For 9 crystals of space group P4mm, the minimum direct gap and mean nearest-neighbour distance given here were computed with PBE, using GPAW. The mean atomic mass in the table is not a calculated result but follows directly from the chemical formula.

```
crystal    minimum direct gap (eV)  mean atomic mass (u)  mean nearest-neighbour distance (Å)
CaZrO3                       3.969                  35.9                                2.093
KLiHI                        3.927                  43.5                                2.404
KNbO3                        2.488                  36.0                                2.087
NaSc2NbO6                    2.008                  30.2                                2.017
ZrPbS3                       1.828                  78.9                                2.526
NaAgHI                       1.465                  64.7                                2.499
ScAl2InN4                    0.859                  33.7                                2.028
CsLu2AsC                     0.813                 114.0                                2.687
Rb2Na2PBr                    0.233                  54.6                                3.116
```

Crystals with a larger mean nearest-neighbour distance tend to have a higher mean atomic mass as well, though the trend is not strict. Among the crystals that break the pattern are Rb2Na2PBr and ZrPbS3, where a larger mean nearest-neighbour distance for Rb2Na2PBr (3.116 Å against 2.526 Å) goes with a lower mean atomic mass (54.6 u against 78.9 u). No crystal here exceeds Rb2Na2PBr in mean nearest-neighbour distance, and none falls below NaSc2NbO6, whose value of 2.017 Å compares with 3.116 Å for Rb2Na2PBr. These results say nothing about whether each crystal can be made, and some of the structures exist only on paper.